Calculated band gap, ionisation energy and electron affinity for films that contain oxygen

This table covers 9 films that contain oxygen. It shows band gap, ionisation energy and electron affinity. These were computed with revPBE+D3(BJ), using CP2K. The atomic positions and cells were first relaxed with PBEsol.

```
crystal          crystal structure    film  band gap (eV)  ionisation energy (eV)  electron affinity (eV)
SiGeO4(100)                 Pmn2_1   8.3 Å          1.021                     6.8                   5.772
In2O3(0001)                   R-3c  12.1 Å          1.372                     6.2                   4.873
Ga2O3(100)                    C2/m   6.0 Å          2.359                     7.0                   4.666
SiO2(10-10)                 P3_221  11.4 Å          2.650                     7.2                   4.579
InGaZnO4(11-20)                R3m   5.0 Å          1.262                     5.7                   4.434
MgSnO3(0001)                   R-3  14.1 Å          3.006                     6.3                   3.278
Al2O3(100)                    C2/m   5.7 Å          4.376                     7.0                   2.602
LaLuCO(11-20)                  R3m   7.1 Å          0.723                     2.4                   1.653
K2HgO2(100)                 I4/mmm   7.8 Å          1.240                     2.6                   1.376
```

The ionisation energy ranges from 2.4 eV for LaLuCO(11-20) to 7.2 eV for SiO2(10-10). Crystals with a larger band gap mostly have a higher ionisation energy as well. In2O3(0001) and SiGeO4(100) are one exception. The band gap of In2O3(0001) is larger (1.372 eV against 1.021 eV). But its ionisation energy is lower (6.2 eV against 6.8 eV). Compare InGaZnO4(11-20) and K2HgO2(100). The band gap is almost equal (1.262 eV, 1.240 eV). The ionisation energy is not (5.7 eV, 2.6 eV).